We calculated density of states near the Fermi level, mean nearest-neighbour distance and formation energy for 9 crystals of three elements. The runs used r2SCAN in VASP. Results are in the table. Mean atomic mass comes from the chemical formula, not from the calculations.

| crystal | structure | DOS within 0.2 eV of the Fermi level (states/eV per atom) | mean atomic mass (u) | mean nearest-neighbour distance (Å) | formation energy (eV/atom) |
|---|---|---|---|---|---|
| InAgPt6 | P4/mmm | 0.86 | 174 | 2.8198 | -0.20 |
| CoNiSe3 | R-3 | 0.73 | 71 | 2.3625 | -0.29 |
| TiSiN | I-4m2 | 0.71 | 30 | 1.9101 | -0.61 |
| Pt2WMo | Pmm2 | 0.62 | 167 | 2.7366 | -0.30 |
| Ti3VSi4 | Pm | 0.50 | 38 | 2.4550 | -0.69 |
| ZrTa3C4 | Pmmm | 0.31 | 85 | 2.2418 | -0.83 |
| ZnNiCu2 | P4/mmm | 0.27 | 63 | 2.5101 | -0.12 |
| Nb3CN2 | Amm2 | 0.23 | 53 | 2.0935 | -1.04 |
| CoPtSi4 | P4/mmm | 0.19 | 61 | 2.3427 | -0.44 |

- Sorting by formation energy roughly sorts by mean nearest-neighbour distance too. A higher formation energy mostly means a larger mean nearest-neighbour distance.
- TiSiN and ZrTa3C4 do not fit. With -0.61 eV/atom against -0.83 eV/atom, TiSiN has the higher formation energy. Its mean nearest-neighbour distance, 1.9101 Å, is nonetheless smaller than that of ZrTa3C4, 2.2418 Å.
- Compare also CoPtSi4 with Ti3VSi4. The formation energy is higher for CoPtSi4 (-0.44 eV/atom) than for Ti3VSi4 (-0.69 eV/atom). The mean nearest-neighbour distance does not follow. It is smaller for CoPtSi4 (2.3427 Å) than for Ti3VSi4 (2.4550 Å).
- InAgPt6 has the largest mean nearest-neighbour distance in the table, at 2.8198 Å. TiSiN has the smallest, at 1.9101 Å.